**Crystals that contain arsenic and their minimum direct gap and volume per atom**

For 10 crystals that contain arsenic, the table gives the minimum direct gap and volume per atom. The calculations used GFN1-xTB as implemented in tblite.

| crystal | structure | minimum direct gap (eV) | volume per atom (Å³) |
|---|---|---|---|
| BAs | P-6m2 | 0.485 | 17.3 |
| B5As4P | R3m | 2.654 | 12.8 |
| B3As2P | Imm2 | 2.361 | 12.7 |
| B4AsP3 | Amm2 | 1.844 | 12.3 |
| B4AsP3 | I-42m | 1.838 | 12.2 |
| B3As2N | Imm2 | 1.571 | 10.5 |
| B5As3N2 | Imm2 | 1.439 | 10.0 |
| B2AsN | Pmn2_1 | 1.092 | 9.5 |
| B6AsP2N3 | Cm | 1.610 | 9.0 |
| B4AsN3 | Pmm2 | 2.414 | 7.6 |

The minimum direct gap is largest for B5As4P and smallest for BAs. The volume per atom shows no clear trend with the minimum direct gap.